## Crystals that contain lead: formation energy and volume per atom

Using VASP with rSCAN, we computed the formation energy and volume per atom of 9 crystals that contain lead. The table gives the values.

\begin{tabular}{lrrr}
\hline
crystal & structure & formation energy (eV/atom) & volume per atom (Å³) \\
\hline
HgPdPb4 & I422 & -0.08 & 26.199 \\
HgPbSe2 & R-3m & -0.37 & 26.497 \\
Ge5Sn4Pb & R3m & 0.11 & 29.680 \\
CaTi2PbO6 & P4/mmm & -3.00 & 11.762 \\
Al3Pb & Cu3Au type & 0.37 & 21.035 \\
ZrHfPb2Se6 & Cm & -1.02 & 32.003 \\
Mg4PbBi2P2 & P4/mmm & -0.26 & 27.682 \\
Si5Ge3PbC3 & P3m1 & 0.27 & 16.020 \\
CaMgPb2P4 & I-4 & -0.27 & 28.611 \\
\hline
\end{tabular}

The volume per atom ranged from 11.762 Å³ for CaTi2PbO6 to 32.003 Å³ for ZrHfPb2Se6. We found no clear connection between the formation energy and the volume per atom of these crystals.